Table of minimum direct gaps for crystals of three elements

Calculations with r2SCAN in VASP gave the minimum direct gaps of 9 crystals of three elements. The table shows the results. A separate relaxation with PBE gave the crystal structures used here. The formula alone gives the mean atomic mass. No calculation is needed for it.

```json
[
  {"crystal": "HfSi2O6 (C222)", "mean atomic mass (u)": 37, "minimum direct gap (eV)": 5.71},
  {"crystal": "HfSi3O8 (P2)", "mean atomic mass (u)": 33, "minimum direct gap (eV)": 5.52},
  {"crystal": "SiGeO4 (Pmn2_1)", "mean atomic mass (u)": 27, "minimum direct gap (eV)": 3.27},
  {"crystal": "Sc2AlN3 (I-4m2)", "mean atomic mass (u)": 26, "minimum direct gap (eV)": 2.78},
  {"crystal": "InAlN2 (P4/nmm)", "mean atomic mass (u)": 42, "minimum direct gap (eV)": 2.06},
  {"crystal": "GeSnO4 (P2/c)", "mean atomic mass (u)": 43, "minimum direct gap (eV)": 1.88},
  {"crystal": "K4HgP2 (R-3m)", "mean atomic mass (u)": 60, "minimum direct gap (eV)": 1.30},
  {"crystal": "LuSc2N3 (Immm)", "mean atomic mass (u)": 51, "minimum direct gap (eV)": 1.03},
  {"crystal": "WMoO6 (Pmma)", "mean atomic mass (u)": 47, "minimum direct gap (eV)": 0.46}
]
```

The smallest minimum direct gap belongs to WMoO6 (0.46 eV). The largest belongs to HfSi2O6 (5.71 eV). In most cases, a larger minimum direct gap comes with a lower mean atomic mass.

An exception is HfSi2O6. Its minimum direct gap of 5.71 eV is larger than the 2.78 eV of Sc2AlN3. Its mean atomic mass of 37 u is higher than the 26 u of Sc2AlN3. The 3 crystals that contain silicon have a mean minimum direct gap of 4.83 eV. The others have a mean of 1.58 eV.